The table below contains 14 crystals of space group I-4, together with their maximum zone-centre phonon frequency without LO shift and density as calculated in UPET with PET-OMat-S.

| crystal | max. phonon at Γ, no LO shift (cm⁻¹) | density (g/cm³) |
|---|---|---|
| BaNiSnTe4 | 200 | 6.0 |
| CaLa4CdSe8 | 183 | 6.0 |
| Cu2ZnSnSe4 | 210 | 5.5 |
| MgCu2SnTe4 | 245 | 5.3 |
| MgCu2GeTe4 | 254 | 5.2 |
| LiIn2AgTe4 | 292 | 5.1 |
| In2HgS4 | 302 | 4.9 |
| Si2GeSnN4 | 924 | 4.9 |
| HfSi5N8 | 934 | 4.8 |
| Si4Ge5Sn | 387 | 4.2 |
| MgSi2GeAs4 | 367 | 3.9 |
| LiGeBO4 | 893 | 3.5 |
| LiAlSn2P4 | 443 | 3.5 |
| Si9C | 673 | 2.5 |

As a general tendency, the density is lower where the maximum zone-centre phonon frequency without LO shift is higher. One exception concerns Si2GeSnN4 and MgSi2GeAs4. The maximum zone-centre phonon frequency without LO shift is higher for Si2GeSnN4 (924 cm⁻¹) than for MgSi2GeAs4 (367 cm⁻¹), while the density of Si2GeSnN4, at 4.9 g/cm³, is higher than that of MgSi2GeAs4, at 3.9 g/cm³. Similarly, HfSi5N8 and LiAlSn2P4 do not conform. The maximum zone-centre phonon frequency without LO shift of HfSi5N8, 934 cm⁻¹, is higher than the 443 cm⁻¹ of LiAlSn2P4. Even so, the density of HfSi5N8 (4.8 g/cm³) is higher than that of LiAlSn2P4 (3.5 g/cm³). Averaged over the 4 crystals that contain tellurium, the density is 5.4 g/cm³. For the remaining crystals the mean is 4.4 g/cm³.